For each of 6 crystals of space group P31m that contain nitrogen, the table gives the lattice parameter c and Debye temperature as calculated with MACE-MPA-0+D3(BJ) in MACE.

```
crystal,c (Å),elastic Debye temperature (K)
B6Sb5N,5.787,370
Ga6As5N,6.383,296
Al2InSi3C3N3,5.123,779
B6As5N,5.431,582
AlIn2Si3C3N3,5.274,644
Al5GaN6,5.027,802
```

Ordered by Debye temperature, the crystals fall in exactly the reverse sequence of their order by lattice parameter c. Averaged over the 3 crystals that contain aluminium, the lattice parameter c is 5.141 Å. The average over the others is 5.867 Å. Ga6As5N has the largest lattice parameter c in the table, 6.383 Å. The smallest is that of Al5GaN6, 5.027 Å.